### Table of crystals of space group Pmm2 with density and volume per atom

This table covers 10 crystals of space group Pmm2. For each crystal it gives the density and volume per atom. The values come from calculations with PBE in VASP.

```
crystal     density (g/cm³)  volume per atom (Å³)
KNaPbPN                3.82                27.290
K2TaNbS6               3.54                25.547
Mg2CdPb                6.29                24.316
Lu2Zn3In3              8.70                21.252
Ag6SnSb                9.38                19.640
Zn3Ag3Sn2              8.06                19.490
Ti2TaVSi4              6.15                14.839
ZrHClO                 4.16                14.323
ZrNb2Pb3O9             8.19                14.089
TiV2MoSi8              4.73                13.756
```

No crystal in the table has a volume per atom above that of KNaPbPN, which is 27.290 Å³. No crystal has one below that of TiV2MoSi8, which is 13.756 Å³. In this table the density and the volume per atom show no clear relation. We use a simple relation. Density equals mean atomic mass over volume per atom. In units of u and Å³, a factor of 1.6605 gives g/cm³.